Below are mean nearest-neighbour distance and maximum atomic spin moment of 12 crystals of space group I4/mmm that contain platinum. None of the values is measured. They were computed in VASP with PBE.

```
crystal     mean nearest-neighbour distance (Å)  max. spin moment of an atom (μB)
Al2Co2Pt                                   2.51                              1.28
Fe3Pt2                                     2.53                              2.82
Ni2Pt                                      2.53                              0.71
Al4CoNi2Pt                                 2.55                              0.82
Fe2Co3Pt2                                  2.56                              2.76
Fe2Cu3Pt2                                  2.57                              2.85
HfCo2Pt2                                   2.58                              1.73
Fe2NiPt                                    2.61                              2.79
Mn2NiPt                                    2.64                              3.71
FePt2                                      2.66                              3.01
MnFe3Pt4                                   2.70                              3.44
MnPt4                                      2.73                              3.62
```

No crystal here exceeds MnPt4 in mean nearest-neighbour distance, at 2.73 Å. None falls below Al2Co2Pt, at 2.51 Å. The maximum atomic spin moment and the mean nearest-neighbour distance tend to rise together. Crystals with a larger maximum atomic spin moment mostly have a larger mean nearest-neighbour distance. Not every pair fits. For Fe3Pt2, the maximum atomic spin moment is 2.82 μB, larger than the 1.73 μB of HfCo2Pt2. Its mean nearest-neighbour distance of 2.53 Å is smaller than the 2.58 Å of HfCo2Pt2.